### Results for Poisson's ratio, elastic constant C11 and bulk modulus of crystals that contain tellurium

The following table gives the calculated Poisson's ratio, elastic constant C11 and bulk modulus of 17 crystals that contain tellurium. The calculations were carried out with PET-OMat-S in UPET.

| crystal | Poisson's ratio | C11 (GPa) | bulk modulus (GPa) |
|---|---|---|---|
| Mo3Te (Fm-3m) | 0.4317 | 209.3 | 176 |
| NiPtTe2 (P-3m1) | 0.3853 | 142.2 | 103 |
| Sc4Te3 (R-3m) | 0.3037 | 90.7 | 58 |
| LaSmSb2Te2 (P4mm) | 0.3667 | 95.1 | 54 |
| Cu3SbTe4 (I-42m) | 0.3694 | 64.8 | 50 |
| In2TeS (R-3m) | 0.3747 | 68.7 | 47 |
| ZnPbTe2 (R-3m) | 0.3949 | 58.7 | 45 |
| Zn2AlAuTe4 (I-42m) | 0.3104 | 61.6 | 45 |
| Zn7Te5Se2 (R3m) | 0.2923 | 78.5 | 45 |
| Pb3TeSeS (P3m1) | 0.2850 | 70.5 | 43 |
| ZnTe (R3m) | 0.2868 | 70.2 | 41 |
| Mn3ZnTe4 (P-43m) | 0.3495 | 51.6 | 41 |
| MgCd5Te3Se3 (P3m1) | 0.3429 | 58.8 | 39 |
| Sn4Te3Se (P4/mmm) | 0.2782 | 64.9 | 39 |
| MgTe (wurtzite) | 0.3408 | 50.8 | 33 |
| MgTe (zinc blende) | 0.3691 | 36.1 | 30 |
| CaTe (zinc blende) | 0.4436 | 25.4 | 24 |

As a rule, though not without exceptions, the crystals with the higher elastic constants C11 are also those with the higher bulk moduli. The tendency does not hold for Pb3TeSeS and Cu3SbTe4. Here Pb3TeSeS has the higher elastic constant C11 (70.5 GPa, against 64.8 GPa for Cu3SbTe4), but its bulk modulus, 43 GPa, is lower than the 50 GPa found for Cu3SbTe4. A similar exception is presented by Sn4Te3Se relative to ZnPbTe2. The elastic constant C11 of Sn4Te3Se is higher (64.9 GPa against 58.7 GPa), while its bulk modulus is lower, with 39 GPa compared with 45 GPa. Among the crystals listed, Mo3Te has the highest elastic constant C11, at 209.3 GPa, whereas the lowest elastic constant C11, 25.4 GPa, belongs to CaTe.

Whether each of these crystals can actually be made is not established by such calculations. Some are known only as computed structures.